### Table of shear modulus, Debye temperature and elastic constant C12 for crystals of space group P3m1

Calculated values of the shear modulus, Debye temperature and elastic constant C12 for 15 crystals of space group P3m1 are collected in the table. The calculations used PET-MAD-S 1.6 in UPET.

```
crystal,shear modulus (GPa),elastic Debye temperature (K),C12 (GPa)
Ge5SnTeSe5,20.4,216,20.4
Ga2InBi3,21.9,179,24.1
Zn2CdTe2Se,19.8,205,28.8
GaIn2Sb2P,24.9,231,32.0
Cd2HgTe2S,13.5,156,32.2
Mg4TeS3,18.6,302,40.0
Hf3TiAl2C2,113.3,471,48.4
Cd2HgS3,13.4,176,50.0
AlGaIn4P6,35.0,329,50.9
Al3SbPN,26.5,341,65.8
MgZnPbS3,14.4,202,69.2
HfWSi,59.5,283,83.7
TiAl2Cu,36.2,381,84.5
ScAlIn2N4,60.0,467,109.3
NbVBC,175.8,777,179.0
```

At the top of the range of Debye temperature is NbVBC with 777 K. At the bottom is Cd2HgTe2S with 156 K. In most cases, a crystal with a higher Debye temperature also has a higher shear modulus.

Mg4TeS3 goes against this tendency. Its Debye temperature is higher than that of Ga2InBi3 (302 K against 179 K), yet its shear modulus, 18.6 GPa, is lower than the 21.9 GPa of Ga2InBi3. The 3 crystals that contain cadmium have a mean Debye temperature of 179 K. For the others, the mean is 348 K.